On the band gap and effective hole mass of sheets that contain sulfur

The table below lists the band gap and effective hole mass of 7 sheets that contain sulfur. All values were calculated with LDA (VWN) in FLEUR. The structures used here come from an earlier relaxation with PBE+D3(BJ).

```
crystal          form  band gap (eV)  hole mass (mₑ)
PtS2         3 layers            0.5             1.0
Sb2S3        2 layers            0.4             0.9
WS2          3 layers            1.1             0.7
MoSeS    single layer            1.7             0.7
MoS2     single layer            1.8             0.6
WSeS     single layer            1.8             0.5
SnS2     single layer            1.4             0.4
```

Where the band gap is larger, the effective hole mass is usually smaller. Compare MoS2 with SnS2. The band gap is 1.8 eV for MoS2 and 1.4 eV for SnS2. The effective hole mass, however, is 0.6 mₑ for MoS2 and 0.4 mₑ for SnS2, so it is larger for MoS2. Among these crystals, PtS2 reaches the largest effective hole mass. The crystal with the smallest effective hole mass is SnS2.